Point defects in crystals that contain phosphorus compared by change in volume per atom and distance to the site's neighbours

The table lists 8 point defects in crystals that contain phosphorus with their change in volume per atom and distance to the site's neighbours. We calculate all values with PBEsol in VASP.

| crystal | crystal structure | defect | change in volume (%) | mean distance to neighbours (Å) |
|---|---|---|---|---|
| Al3Ga3AsP5 | P3m1 | 5% Si | 0.37 | 2.3993 |
| In2AsP | R3m | 6.25% Si | -0.98 | 2.4255 |
| Ga3SbAsP | Imm2 | 16.7% Pb | 6.61 | 2.7871 |
| Na2CuP | Cmcm | C-doped, cell of 32 atoms | -1.99 | 1.8843 |
| Al5SbAs2P2 | R3m | Ge-doped, cell of 30 atoms | 0.44 | 2.4960 |
| Ga5As4P | R3m | Si-doped, cell of 40 atoms | 0.35 | 2.3823 |
| Al3Sb2P | Imm2 | Sn-doped, cell of 30 atoms | 2.42 | 2.6365 |
| Al4SbP3 | R3m | C-doped, cell of 32 atoms | -3.59 | 2.0314 |

As a rule, a larger distance to the site's neighbours comes with a larger change in volume per atom. The rule is a tendency, not a law. An exception is In2AsP with 6.25% Si against Al3Ga3AsP5 with 5% Si: In2AsP with 6.25% Si has the larger distance to the site's neighbours of the two (2.4255 Å against 2.3993 Å), yet its change in volume per atom of -0.98 % is smaller than that of Al3Ga3AsP5 with 5% Si (0.37 %).